Calculated elastic constant C12 and mean nearest-neighbour distance of crystals of space group P6_3/m

For 7 crystals of space group P6_3/m we computed the elastic constant C12 and mean nearest-neighbour distance at the PBEsol level in the unnamed plane-wave code. The results are given in the following table.

```
crystal  C12 (GPa)  mean nearest-neighbour distance (Å)
Sn3N4       108.88                               2.0298
Nb3S4        49.85                               2.4628
Si3As3N      48.34                               2.0150
Nb3Se4       40.77                               2.5891
Sn3P4        37.00                               2.5161
Sn3As4       24.02                               2.6384
Si3Sb4       23.91                               2.6177
```

For the mean nearest-neighbour distance, the range runs from 2.0150 Å for Si3As3N up to 2.6384 Å for Sn3As4. On the whole, the elastic constant C12 goes down as the mean nearest-neighbour distance goes up: where the mean nearest-neighbour distance is larger, the elastic constant C12 is mostly lower. For Sn3N4 against Si3As3N it works the other way: the larger mean nearest-neighbour distance belongs to Sn3N4 (2.0298 Å against 2.0150 Å), but the elastic constant C12 of Sn3N4 is higher (108.88 GPa against 48.34 GPa). With mean nearest-neighbour distances of 2.0298 Å and 2.0150 Å, Sn3N4 and Si3As3N are almost level, but the elastic constant C12 separates them clearly: 108.88 GPa against 48.34 GPa.